A survey of Young's modulus, maximum zone-centre phonon frequency without LO shift, formation energy and transverse speed of sound in crystals of space group C2/m

Listed below are 6 crystals of space group C2/m together with their Young's modulus, maximum zone-centre phonon frequency without LO shift, formation energy and transverse speed of sound, as calculated with PET-OMat-S in UPET.

```
crystal     Young's modulus (GPa)  max. phonon at Γ, no LO shift (cm⁻¹)  formation energy (eV/atom)  transverse speed of sound (km/s)
Ag3W5                      114.07                                 205.4                        0.64                               1.6
Co2NiRuSi8                 129.54                                 364.0                       -0.39                               3.1
TaNb4P5                    134.41                                 402.7                       -0.58                               2.6
MnFeCo2                    205.73                                 307.9                        0.05                               3.1
Ta6C5                      382.42                                 699.6                       -0.68                               3.3
HfV3C4                     404.42                                 720.7                       -0.53                               4.5
```

The Young's modulus and the transverse speed of sound broadly go together: where the Young's modulus is higher, the transverse speed of sound is usually higher as well. Compare TaNb4P5 with Co2NiRuSi8. Although TaNb4P5 has the higher Young's modulus (134.41 GPa versus 129.54 GPa), its transverse speed of sound of 2.6 km/s is lower than that of Co2NiRuSi8, which is 3.1 km/s. The Young's modulus spans a range from 114.07 GPa for Ag3W5 to 404.42 GPa for HfV3C4.